Each row of the table is one of 15 crystals with the fluorite structure. The columns give the lattice parameter a, minimum optical phonon frequency and electronic permittivity from PBE calculations. VASP was used for all of them.

```
crystal   a (Å)  min. optical phonon at Γ (cm⁻¹)  electronic relative permittivity
BaBr2    7.7617                               86                             3.237
BaCl2    7.4105                              117                             2.869
SrCl2    7.0484                              126                             2.880
CaCl2    6.7483                              142                             3.084
BaH2     6.3579                              509                             3.721
PbF2     5.9947                               99                             3.287
SrH2     5.8704                              595                             3.606
CaF2     5.5158                              234                             2.254
CdF2     5.4913                              201                             2.818
ZnF2     5.0821                              171                             2.801
HfO2     5.0725                              225                             5.249
MgF2     4.9846                              234                             2.097
TiO2     4.8351                              −85                            10.110
SiO2     4.5830                              254                             4.463
BeF2     4.5667                             −345                             2.540
```

The lattice parameter a is largest for BaBr2 (7.7617 Å). It is smallest for BeF2 (4.5667 Å). For these crystals, the minimum optical phonon frequency and the lattice parameter a appear unrelated. Among the crystals that contain barium, 3 in all, the mean lattice parameter a is 7.1767 Å. Among the remaining ones it is 5.4827 Å.

The table lists negative phonon frequencies. By convention, a negative value here marks an imaginary frequency. The structure in this form is therefore not stable.